The following table gives mean nearest-neighbour distance, electron affinity, ionisation energy and minimum direct gap for each of 18 films that contain selenium, as calculated at the r2SCAN level in VASP.

```
crystal            crystal structure    film  mean nearest-neighbour distance (Å)  electron affinity (eV)  ionisation energy (eV)  minimum direct gap (eV)
LiInSe2(010)                  Pna2_1   4.2 Å                                2.484                    3.73                    6.42                      2.7
LiGaSe2(110)                   I-42d  10.4 Å                                2.399                    3.45                    6.28                      2.8
MgBeSe2(11-20)                  P3m1   7.8 Å                                2.274                    2.54                    6.25                      3.7
Cd4TeSeS2(010)                    Cm   4.3 Å                                2.523                    3.48                    6.14                      2.7
Cd3Se2S(010)                  Cmc2_1  11.0 Å                                2.548                    4.38                    6.03                      1.7
Zn2CdSeS2(100)                 I-4m2   9.9 Å                                2.365                    3.84                    6.03                      2.2
Cd2SeS(100)                   Pmn2_1   6.4 Å                                2.524                    3.98                    6.00                      2.0
CdSe(110)                zinc blende   4.3 Å                                2.580                    3.72                    5.99                      2.3
ZnSe(110)                zinc blende   6.0 Å                                2.402                    3.49                    5.94                      2.5
ZnCd2TeSe2(11-20)               P3m1   6.6 Å                                2.542                    3.83                    5.74                      1.9
Mg2SeS(100)                     Pmmn   3.8 Å                                2.399                    3.14                    5.64                      2.5
Zn5Te4Se(11-20)                  R3m   8.5 Å                                2.542                    3.31                    5.55                      2.2
Cd2HgTe2Se(11-20)               P3m1   6.8 Å                                2.708                    4.13                    5.50                      1.4
ZnCd2Te2Se(010)                 Imm2   6.6 Å                                2.640                    3.88                    5.40                      1.5
Ag4TeSe(010)                      Pc   4.3 Å                                2.552                    3.67                    5.24                      1.7
GeSn2Te2Se(11-20)               P3m1   4.3 Å                                2.763                    3.81                    4.92                      1.4
Sn3TeSe2(11-20)                P-3m1   4.4 Å                                2.785                    3.61                    4.91                      1.5
BaSe(001)                  rock salt  13.3 Å                                3.266                    2.07                    4.43                      2.4
```

Of all entries, MgBeSe2(11-20) shows the smallest mean nearest-neighbour distance, 2.274 Å, and BaSe(001) the largest, 3.266 Å. The mean nearest-neighbour distance and the ionisation energy tend to move in opposite directions: a larger mean nearest-neighbour distance usually comes with a lower ionisation energy. Against this trend, Cd3Se2S(010) has a larger mean nearest-neighbour distance than Mg2SeS(100) (2.548 Å versus 2.399 Å), and still the ionisation energy of Cd3Se2S(010) is higher: 6.03 eV against 5.64 eV.